Calculated band gap, lattice parameter a and density of crystals of space group R-3c that contain oxygen

The following values of the band gap, lattice parameter a and density refer to 10 crystals of space group R-3c that contain oxygen and were obtained from PBE calculations performed with ABINIT 10.8.3.

```
crystal	band gap (eV)	a (Å)	density (g/cm³)
AgSbO3	0.00	5.6098	7.3
ScInO3	1.91	5.5524	5.4
TaAgO3	1.97	5.5584	9.0
AlInO3	2.00	5.2279	6.1
CdCO3	2.69	4.9962	4.8
YGaO3	3.79	5.4833	6.1
ScBO3	4.22	4.7896	3.4
MgCO3	5.04	4.6848	2.9
YAlO3	5.07	5.2988	5.3
CaCO3	5.07	5.0411	2.6
```

In general, a larger lattice parameter a goes together with a higher density in this set, although the relation is not strict. The tendency does not hold for CaCO3 and ScBO3. With a lattice parameter a of 5.0411 Å, CaCO3 exceeds ScBO3 (4.7896 Å) in this respect, but its density of 2.6 g/cm³ is lower than that of ScBO3, which is 3.4 g/cm³. The 3 crystals that contain carbon have a mean lattice parameter a of 4.9074 Å, against 5.3600 Å for the remaining entries.